Films that contain magnesium: minimum direct gap, ionisation energy and mean nearest-neighbour distance

Below are the calculated minimum direct gap, ionisation energy and mean nearest-neighbour distance of 18 films that contain magnesium. The calculations used PBE as implemented in VASP.

```json
[
  {"crystal": "MgCO3(110)", "crystal structure": "Pnma", "film": "7.0 Å", "minimum direct gap (eV)": 3.8, "ionisation energy (eV)": 6.45, "mean nearest-neighbour distance (Å)": 1.43},
  {"crystal": "MgSiO3(001)", "crystal structure": "Pnma", "film": "9.7 Å", "minimum direct gap (eV)": 3.4, "ionisation energy (eV)": 6.67, "mean nearest-neighbour distance (Å)": 1.82},
  {"crystal": "MgO(001)", "crystal structure": "rock salt", "film": "4.2 Å", "minimum direct gap (eV)": 3.3, "ionisation energy (eV)": 5.28, "mean nearest-neighbour distance (Å)": 2.12},
  {"crystal": "MgTa2O6(001)", "crystal structure": "P4_2/mnm", "film": "18.5 Å", "minimum direct gap (eV)": 2.8, "ionisation energy (eV)": 7.48, "mean nearest-neighbour distance (Å)": 1.95},
  {"crystal": "Mg3Se2S(11-20)", "crystal structure": "P3m1", "film": "6.2 Å", "minimum direct gap (eV)": 2.7, "ionisation energy (eV)": 5.92, "mean nearest-neighbour distance (Å)": 2.47},
  {"crystal": "MgZnSeS(11-20)", "crystal structure": "P3m1", "film": "12.1 Å", "minimum direct gap (eV)": 2.3, "ionisation energy (eV)": 6.04, "mean nearest-neighbour distance (Å)": 2.40},
  {"crystal": "MgZn2CdTe4(010)", "crystal structure": "Cm", "film": "4.5 Å", "minimum direct gap (eV)": 2.3, "ionisation energy (eV)": 5.53, "mean nearest-neighbour distance (Å)": 2.64},
  {"crystal": "MgZnO2(11-20)", "crystal structure": "P-6m2", "film": "5.3 Å", "minimum direct gap (eV)": 2.2, "ionisation energy (eV)": 4.95, "mean nearest-neighbour distance (Å)": 1.98},
  {"crystal": "MgPbTeSe(11-20)", "crystal structure": "R3m", "film": "4.3 Å", "minimum direct gap (eV)": 2.2, "ionisation energy (eV)": 5.19, "mean nearest-neighbour distance (Å)": 2.70},
  {"crystal": "MgGeO3(001)", "crystal structure": "C2/c", "film": "7.7 Å", "minimum direct gap (eV)": 1.8, "ionisation energy (eV)": 6.41, "mean nearest-neighbour distance (Å)": 1.80},
  {"crystal": "Mg2CdO3(010)", "crystal structure": "Immm", "film": "9.0 Å", "minimum direct gap (eV)": 1.7, "ionisation energy (eV)": 5.02, "mean nearest-neighbour distance (Å)": 2.16},
  {"crystal": "Mg2ZnHgTe4(11-20)", "crystal structure": "R3m", "film": "11.4 Å", "minimum direct gap (eV)": 1.4, "ionisation energy (eV)": 5.33, "mean nearest-neighbour distance (Å)": 2.74},
  {"crystal": "MgZn3O4(10-10)", "crystal structure": "–", "film": "11 Å, Mg at the surface", "minimum direct gap (eV)": 1.2, "ionisation energy (eV)": 5.13, "mean nearest-neighbour distance (Å)": 1.95},
  {"crystal": "Mg5CdO6(100)", "crystal structure": "C2/m", "film": "9.2 Å", "minimum direct gap (eV)": 1.0, "ionisation energy (eV)": 4.43, "mean nearest-neighbour distance (Å)": 2.08},
  {"crystal": "KMgSb(100)", "crystal structure": "P4/nmm", "film": "9.7 Å", "minimum direct gap (eV)": 1.0, "ionisation energy (eV)": 3.54, "mean nearest-neighbour distance (Å)": 3.08},
  {"crystal": "Mg2SiSnN4(100)", "crystal structure": "I-4", "film": "4.7 Å", "minimum direct gap (eV)": 0.9, "ionisation energy (eV)": 4.38, "mean nearest-neighbour distance (Å)": 1.90},
  {"crystal": "CaMg2Bi2(0001)", "crystal structure": "P-3m1", "film": "7.6 Å", "minimum direct gap (eV)": 0.6, "ionisation energy (eV)": 3.93, "mean nearest-neighbour distance (Å)": 2.95},
  {"crystal": "MgAl2N2(11-20)", "crystal structure": "R-3m", "film": "4.5 Å", "minimum direct gap (eV)": 0.3, "ionisation energy (eV)": 3.82, "mean nearest-neighbour distance (Å)": 1.89}
]
```

On the whole, minimum direct gap and ionisation energy rise together in this table: where the minimum direct gap is larger, the ionisation energy is mostly higher too. The comparison of MgO(001) with MgGeO3(001) runs against the tendency: the minimum direct gap of MgO(001) is larger (3.3 eV against 1.8 eV), whereas its ionisation energy is lower (5.28 eV against 6.41 eV). Likewise, MgZnO2(11-20) has the larger minimum direct gap when set against Mg2ZnHgTe4(11-20), at 2.2 eV versus 1.4 eV, while its ionisation energy, at 4.95 eV, is lower than the 5.33 eV of Mg2ZnHgTe4(11-20). In minimum direct gap, the table spans from MgAl2N2(11-20), at 0.3 eV, up to MgCO3(110), at 3.8 eV.